# Calculated shear modulus, effective electron mass and maximum zone-centre phonon frequency without LO shift for crystals that contain lithium

Below are 13 crystals that contain lithium. For each, the table gives shear modulus, effective electron mass and maximum zone-centre phonon frequency without LO shift as calculated with PBEsol in VASP. Some of these crystals exist only on paper. Calculations of this kind cannot tell which ones can be made.

```
crystal	structure	shear modulus (GPa)	electron mass (mₑ)	max. phonon at Γ, no LO shift (cm⁻¹)
Li2TaAsO6	R-3	116	0.7	870.0
LiTaO2	P6_3/mmc	115	1.4	679.9
NaLi2F3	Immm	37	0.7	437.3
Li2SnO3	Cmc2_1	27	0.4	678.5
Li3BiO4	I-42m	24	0.5	598.7
LiBiTeSe	Pmn2_1	15	0.3	420.5
Li2S3	Cmc2_1	14	0.6	469.2
SrLiIn3P4	P-43m	13	0.1	402.5
LiIn2AgTe4	I-4	12	0.1	325.7
LiNbCl6	R-3	11	1.5	362.1
LiAgS	Cmcm	8	0.3	414.9
Li3VTe3S	R3m	4	1.7	489.2
Li3NbTe3Se	R3m	4	1.3	392.6
```

The highest maximum zone-centre phonon frequency without LO shift is that of Li2TaAsO6, at 870.0 cm⁻¹. The lowest maximum zone-centre phonon frequency without LO shift is that of LiIn2AgTe4, at 325.7 cm⁻¹. A higher shear modulus mostly goes with a higher maximum zone-centre phonon frequency without LO shift in this table. Compare SrLiIn3P4 with Li3VTe3S. SrLiIn3P4 has the higher shear modulus (13 GPa against 4 GPa), but its maximum zone-centre phonon frequency without LO shift is lower (402.5 cm⁻¹ against 489.2 cm⁻¹). Mean maximum zone-centre phonon frequency without LO shift: 706.8 cm⁻¹ for the 4 crystals that contain oxygen, 412.7 cm⁻¹ for the rest.